We report the calculated density of states near the Fermi level, distance to the site's neighbours, substitution energy and change in volume per atom of 9 gallium-doped crystals. All values come from LDA runs in the unnamed plane-wave code.

| crystal | crystal structure | defect | DOS within 0.4 eV of the Fermi level (states/eV per atom) | mean distance to neighbours (Å) | substitution energy (eV) | change in volume (%) |
|---|---|---|---|---|---|---|
| Ta2Si | Ibam | Ga-doped, −1% biaxial strain in the (100) plane, cell of 24 atoms | 0.58 | 2.60 | 0.968 | 0.321 |
| CoO | R-3m | Ga-doped, cell of 28 atoms | 0.80 | 1.97 | -1.547 | 1.752 |
| LiNiCu2 | P4/mmm | Ga-doped, cell of 32 atoms | 0.40 | 2.48 | -1.102 | 0.792 |
| FeNiPt2 | P4/mmm | Ga-doped, cell of 32 atoms | 1.00 | 2.67 | -0.839 | 0.772 |
| VZn3 | Cu3Au type | Ga-doped, cell of 32 atoms | 0.44 | 2.64 | -0.585 | 0.152 |
| In | fcc | Ga-doped, cell of 27 atoms | 0.42 | 3.21 | 0.181 | -1.018 |
| MnPt3 | Cu3Au type | Ga-doped, cell of 32 atoms | 0.80 | 2.73 | -0.824 | 0.153 |
| Pt2SiGe | Pmc2_1 | Ga-doped, cell of 32 atoms | 0.24 | 2.63 | -0.718 | -0.283 |
| NiPdSi | P-62m | Ga-doped, cell of 27 atoms | 0.28 | 2.50 | 0.487 | 0.617 |

With 3.21 Å, Ga-doped In shows the largest distance to the site's neighbours. Ga-doped CoO shows the smallest, with 1.97 Å. A larger distance to the site's neighbours mostly goes with a smaller change in volume per atom.

Ga-doped FeNiPt2 departs from this trend: its distance to the site's neighbours of 2.67 Å exceeds the 2.60 Å of Ga-doped Ta2Si, yet its change in volume per atom of 0.772 % is larger than the 0.321 % of Ga-doped Ta2Si. Another counterexample involves Ga-doped MnPt3 and Ga-doped Pt2SiGe. Although Ga-doped MnPt3 has the larger distance to the site's neighbours of the two (2.73 Å against 2.63 Å), its change in volume per atom of 0.153 % is larger than the value of -0.283 % for Ga-doped Pt2SiGe.